For 10 lanthanum vacancies in crystals that contain oxygen, the outward shift of the neighbours, defect formation energy and maximum shift of a host atom were calculated with PBEsol, using Quantum ESPRESSO, and are summarised in the table.

```json
[
  {"crystal": "La5YO9", "crystal structure": "P3m1", "defect": "La vacancy (site 3 of 5), cell of 44 atoms", "mean outward shift of neighbours (Å)": 0.35, "defect formation energy (eV)": 12.82, "max. shift of a host atom (Å)": 0.9},
  {"crystal": "La2O3", "crystal structure": "P-3m1", "defect": "La vacancy, +1.5% biaxial strain in the (0001) plane, cell of 29 atoms", "mean outward shift of neighbours (Å)": 0.33, "defect formation energy (eV)": 12.50, "max. shift of a host atom (Å)": 0.9},
  {"crystal": "La2SO2", "crystal structure": "P-3m1", "defect": "La vacancy, cell of 29 atoms", "mean outward shift of neighbours (Å)": 0.35, "defect formation energy (eV)": 12.41, "max. shift of a host atom (Å)": 0.4},
  {"crystal": "LaAlO3", "crystal structure": "R-3c", "defect": "La vacancy, cell of 39 atoms", "mean outward shift of neighbours (Å)": 0.09, "defect formation energy (eV)": 12.52, "max. shift of a host atom (Å)": 0.3},
  {"crystal": "La2AlFeO6", "crystal structure": "R-3", "defect": "La vacancy, cell of 39 atoms", "mean outward shift of neighbours (Å)": 0.19, "defect formation energy (eV)": 8.54, "max. shift of a host atom (Å)": 0.2},
  {"crystal": "LaCuSO", "crystal structure": "P4/nmm", "defect": "La vacancy, cell of 31 atoms", "mean outward shift of neighbours (Å)": 0.20, "defect formation energy (eV)": 9.47, "max. shift of a host atom (Å)": 0.2},
  {"crystal": "LaGaO3", "crystal structure": "R-3c", "defect": "La vacancy, cell of 29 atoms", "mean outward shift of neighbours (Å)": 0.19, "defect formation energy (eV)": 12.79, "max. shift of a host atom (Å)": 0.2},
  {"crystal": "La2CrFeO6", "crystal structure": "R-3", "defect": "La vacancy, cell of 29 atoms", "mean outward shift of neighbours (Å)": 0.19, "defect formation energy (eV)": 7.75, "max. shift of a host atom (Å)": 0.2},
  {"crystal": "LaYCuO4", "crystal structure": "I4mm", "defect": "La vacancy, cell of 34 atoms", "mean outward shift of neighbours (Å)": 0.10, "defect formation energy (eV)": 12.74, "max. shift of a host atom (Å)": 0.2},
  {"crystal": "LaYAl2O6", "crystal structure": "R32", "defect": "La vacancy, cell of 39 atoms", "mean outward shift of neighbours (Å)": 0.07, "defect formation energy (eV)": 12.98, "max. shift of a host atom (Å)": 0.1}
]
```

If the table is divided, the 3 crystals that contain aluminium give a mean outward shift of the neighbours of 0.12 Å, and the others give 0.24 Å. A larger maximum shift of a host atom mostly goes with a larger outward shift of the neighbours. One departure from this is found for the La vacancy in LaAlO3 compared with the La vacancy in La2AlFeO6. The maximum shift of a host atom is larger for the La vacancy in LaAlO3 (0.3 Å against 0.2 Å), but the outward shift of the neighbours is smaller (0.09 Å against 0.19 Å). The energies listed are for neutral defects, with the pure elements as the source and sink of atoms.